Calculated values of density, volume per atom and band gap follow for 11 crystals that contain zinc. Method: PBE+D4. Program: CP2K. Note on the mass column: it is taken from the formula and was not calculated.

```
crystal     structure  density (g/cm³)  mean atomic mass (u)  volume per atom (Å³)  band gap (eV)
ZnHg3           Fm-3m            12.15                 166.8                 22.79          0.000
ZnCdTe2           R3m             5.68                 108.2                 31.67          0.704
CaZn5           F-43m             5.82                  61.2                 17.45          0.000
Mg3ZnHg2S6       P3m1             4.32                  61.0                 23.46          0.918
ZnCdO2            R3m             6.09                  52.4                 14.31          0.000
MgZn3CdS5         R3m             3.87                  49.3                 21.14          1.645
Zn2CdO3         I-4m2             5.98                  48.5                 13.47          0.161
Rb2SrZnF6      P4/mmm             3.92                  43.8                 18.54          4.494
ZnO         rock salt             6.77                  40.7                  9.98          0.791
ZnSiN2            R3m             4.78                  30.4                 10.56          0.917
Mg3Zn2O5         C2/m             4.80                  28.4                  9.81          2.279
```

Crystals with a higher mean atomic mass mostly have a larger volume per atom as well. Compare CaZn5 and MgZn3CdS5. Mean atomic mass: 61.2 u and 49.3 u. Volume per atom: 17.45 Å³ and 21.14 Å³. So CaZn5 has the higher mean atomic mass but the smaller volume per atom.